This table gathers calculated mean nearest-neighbour distance and density for 14 crystals of space group P3m1. The calculations were done in VASP 6.6.1 with PBEsol. The mean atomic mass in the table is not a result of the calculations. It follows directly from the formula.

| crystal | mean nearest-neighbour distance (Å) | mean atomic mass (u) | density (g/cm³) |
|---|---|---|---|
| In6SbAs5 | 2.6482 | 98.8 | 5.600 |
| B2SbAs | 2.1208 | 54.6 | 5.752 |
| Cu4Ag2AuSn | 2.5879 | 98.2 | 10.650 |
| B8P7N | 1.8339 | 19.8 | 3.053 |
| MgZnHg2S4 | 2.4285 | 77.4 | 5.560 |
| InB5Sb4N2 | 1.9763 | 57.0 | 5.951 |
| Ga2In2AsN3 | 2.0634 | 60.8 | 6.308 |
| Cd5SnSe4S2 | 2.6123 | 88.4 | 5.196 |
| GeSn | 2.6094 | 95.7 | 5.552 |
| Si4Ge2PbC3 | 2.1013 | 50.1 | 5.574 |
| Sc2AlGaN4 | 1.9622 | 30.3 | 4.021 |
| BiAsPI | 2.8173 | 110.4 | 7.012 |
| In3CuAu2Sn6 | 2.8229 | 126.2 | 8.545 |
| ScAl4InN6 | 1.9230 | 29.3 | 4.101 |

- As a rule of thumb for this table, the mean atomic mass is higher in crystals whose density is higher.
- Not every pair fits. B2SbAs has a density of 5.752 g/cm³ and Cd5SnSe4S2 one of 5.196 g/cm³, so the density of B2SbAs is higher, but the mean atomic mass of B2SbAs is lower: 54.6 u, compared with 88.4 u for Cd5SnSe4S2.
- The lower density of Cd5SnSe4S2 compared with B2SbAs comes from the space its atoms occupy. Its volume per atom is 28.249 Å³, against 15.755 Å³ for B2SbAs, and since density is the mean atomic mass over the volume per atom, this outweighs the heavier atoms of Cd5SnSe4S2.
- InB5Sb4N2 and GeSn are another exception: InB5Sb4N2 has the higher density (5.951 g/cm³ against 5.552 g/cm³), yet its mean atomic mass is lower, at 57.0 u compared with 95.7 u.
- Although the atoms of GeSn are heavier, it is the less dense of the two because they take up more room, with a volume per atom of 28.615 Å³ against 15.903 Å³ for InB5Sb4N2. Density is the mean atomic mass divided by the volume per atom, so the extra room outweighs the extra mass.
- Among the crystals that contain tin, 4 in all, the mean density is 7.486 g/cm³, while the remaining crystals average 5.293 g/cm³.
- Of the crystals in the table, Cu4Ag2AuSn has the highest density, at 10.650 g/cm³, and B8P7N has the lowest density, at 3.053 g/cm³.
- The density is almost identical for In6SbAs5 and Si4Ge2PbC3, 5.600 g/cm³ against 5.574 g/cm³, yet their mean atomic masses differ clearly, 98.8 u against 50.1 u.